**Computed maximum gap near the Fermi level and maximum shift of a host atom of point defects in crystals that contain carbon**

The table below lists the maximum gap near the Fermi level and maximum shift of a host atom of 9 point defects in crystals that contain carbon, all calculated with PBE in the unnamed plane-wave code.

```
crystal	crystal structure	defect	max. gap near the Fermi level (eV)	max. shift of a host atom (Å)
Si7SnC8	Pm	Si interstitial, cell of 33 atoms	0.5	0.65
SiC	R3m	Si vacancy (site 3 of 5), cell of 39 atoms	0.7	0.31
GeC7	P-43m	Li interstitial, cell of 65 atoms	2.3	0.12
Si4SnC5	R3m	Sn-on-Si antisite (site 3 of 4), cell of 30 atoms	1.1	0.25
TiSi2C3	I-4m2	C-on-Si antisite, cell of 54 atoms	0.8	0.28
SiSnC2	P6_3mc	Si-on-Sn antisite, cell of 32 atoms	1.1	0.22
ScGa3C3	P6_3/mmc	H interstitial, cell of 57 atoms	0.4	0.14
Si10GeC	Cm	Si interstitial, cell of 49 atoms	0.3	1.08
C	diamond	Li interstitial, cell of 33 atoms	4.0	0.09
```

The maximum shift of a host atom ranged from 0.09 Å for the Li interstitial in C to 1.08 Å for the Si interstitial in Si10GeC, so these two crystals had the smallest and the largest maximum shift of a host atom in the set. A larger maximum gap near the Fermi level tended to go with a smaller maximum shift of a host atom in this set. Against this tendency, the C-on-Si antisite in TiSi2C3 had a larger maximum gap near the Fermi level than the H interstitial in ScGa3C3 (0.8 eV against 0.4 eV) but a maximum shift of a host atom that was larger (0.28 Å against 0.14 Å).